Below, 10 films that contain lead are compared by their electron affinity, ionisation energy and band gap, each calculated with r2SCAN as implemented in VASP 6.6.1. The geometries were taken from an earlier relaxation carried out with PBEsol.

```
crystal          crystal structure                    film  electron affinity (eV)  ionisation energy (eV)  band gap (eV)
Pb5TeSe4(100)                 C2/m                  12.6 Å                   3.843                   4.707           0.86
CdPbSe2(100)                Pmn2_1                   8.1 Å                   3.880                   5.409           1.53
BaPbH2Cl2(100)                   –  9 Å, Pb at the surface                   2.574                   5.143           2.57
Pb4Te2SeS(010)                C2/m                  11.0 Å                   4.170                   4.584           0.41
SnPbSe2(11-20)                R-3m                   8.5 Å                   3.644                   4.655           1.01
Pb2TeS(11-20)                 R-3m                   8.7 Å                   3.509                   4.879           1.37
Pb2SeS(11-20)                 R-3m                   4.2 Å                   3.030                   4.979           1.95
SnPbTeSe(11-20)                R3m                   8.8 Å                   3.755                   4.720           0.96
SnPb2S3(001)                  Immm                  12.4 Å                   3.150                   3.936           0.79
Pb6SeS5(010)                  C2/m                  18.9 Å                   3.971                   4.259           0.29
```

The band gap and the electron affinity tend to run counter to each other, with a larger band gap generally accompanied by a smaller electron affinity. CdPbSe2(100) does not fit this tendency: its band gap is larger than that of SnPb2S3(001) (1.53 eV against 0.79 eV), yet its electron affinity is larger (3.880 eV against 3.150 eV). Of all entries, Pb4Te2SeS(010) shows the largest electron affinity, 4.170 eV, and BaPbH2Cl2(100) the smallest, 2.574 eV.